Crystals with the cubic perovskite structure: band gaps

The table below lists band gaps for 9 crystals with the cubic perovskite structure, calculated with LDA (VWN) in FLEUR. The structures had been relaxed with r2SCAN beforehand. Mean atomic mass is fixed by composition and is listed for reference, not as a result.

| crystal | band gap (eV) | mean atomic mass (u) |
|---|---|---|
| BaNbO3 | 0.00 | 55.65 |
| BaMoO3 | 0.00 | 56.26 |
| KAgF3 | 0.00 | 40.79 |
| KSnI3 | 0.31 | 107.70 |
| CsSnI3 | 0.36 | 126.46 |
| CsHgF3 | 0.43 | 78.10 |
| CsGeI3 | 0.56 | 117.25 |
| CsPbI3 | 1.31 | 144.16 |
| CsPbF3 | 2.63 | 79.42 |

- Band gap tends to follow mean atomic mass: the entries with a higher mean atomic mass mostly show a larger band gap.
- Compare CsSnI3 with CsPbF3: mean atomic mass 126.46 u against 79.42 u, so CsSnI3 has the higher mean atomic mass. Its band gap, 0.36 eV, is still smaller than the 2.63 eV of CsPbF3.
- The 5 crystals that contain caesium have a mean band gap of 1.06 eV, the rest a mean of 0.08 eV.
- The mean atomic mass of CsHgF3 (78.10 u) is close to that of CsPbF3 (79.42 u). Their band gap values, 0.43 eV and 2.63 eV, are not.